Crystals of two elements: width of the top valence band, shortest interatomic distance and density

In this section I turn to 6 crystals of two elements. Their width of the top valence band, shortest interatomic distance and density, as listed below, come from calculations with r2SCAN that I carried out in the unnamed code.

| crystal | structure | top valence band width (eV) | shortest distance (Å) | density (g/cm³) |
|---|---|---|---|---|
| LaAs | rock salt | 1.8 | 3.101 | 5.96 |
| GaAs | zinc blende | 3.4 | 2.453 | 5.28 |
| BeTe | zinc blende | 3.2 | 2.450 | 5.01 |
| BeSe | zinc blende | 3.3 | 2.235 | 4.25 |
| SiS2 | I-42d | 0.6 | 2.137 | 2.28 |
| BeS | zinc blende | 3.4 | 2.108 | 2.36 |

By and large, shortest interatomic distance and density move in the same direction in this table. Consider SiS2 and BeS. The shortest interatomic distance is 2.137 Å for SiS2 and 2.108 Å for BeS, so SiS2 has the larger shortest interatomic distance. Its density, however, is lower: 2.28 g/cm³, as against 2.36 g/cm³.

Along BeS 2.108 Å, BeSe 2.235 Å, BeTe 2.450 Å, with one element replaced by the next one down its group each time, the shortest interatomic distance increases without interruption. Of the crystals in the table, LaAs has the largest shortest interatomic distance, 3.101 Å, and BeS the smallest, 2.108 Å.